**Band gaps across a set of crystals of space group I-4**

We calculated the band gaps of 15 crystals of space group I-4 with MS2, running the calculations in VASP 6.6.1. The table gathers the results. Before these calculations, the crystal structures had been relaxed with a different method, PBEsol. The mean atomic mass was not calculated in the usual sense. You can get it from the formula alone.

| crystal | band gap (eV) | mean atomic mass (u) |
|---|---|---|
| Au2SnPbTe4 | 0.0 | 153.8 |
| Cu2SnPbTe4 | 0.0 | 120.4 |
| CaMgTe2Se8 | 0.0 | 79.3 |
| Li2SnPbTe4 | 0.4 | 106.3 |
| MgAg2SiO4 | 0.7 | 41.5 |
| LiIn2CuSe4 | 0.8 | 77.0 |
| MgAg2SiTe4 | 1.2 | 97.3 |
| SnC5N8 | 1.3 | 20.8 |
| MgAg2SiSe4 | 1.5 | 73.0 |
| Si4SnC5 | 1.9 | 29.1 |
| LiGa2CuS4 | 2.0 | 42.3 |
| MgAg2SiS4 | 2.2 | 49.5 |
| Si4PbC5 | 2.2 | 38.0 |
| Ga2CdS4 | 2.7 | 54.3 |
| HfSi5N8 | 3.7 | 30.8 |

- Going down a group for one element does not always move the band gap one way, as MgAg2SiO4 0.7 eV, MgAg2SiS4 2.2 eV, MgAg2SiSe4 1.5 eV, MgAg2SiTe4 1.2 eV shows.
- As a rough rule, crystals with a higher mean atomic mass tend to have a smaller band gap.
- Not every pair follows this rule. Ga2CdS4 has a higher mean atomic mass than SnC5N8 (54.3 u against 20.8 u), yet its band gap is larger: 2.7 eV against 1.3 eV.

We cannot tell from these calculations whether all of the crystals can be made. Some of them exist only on paper.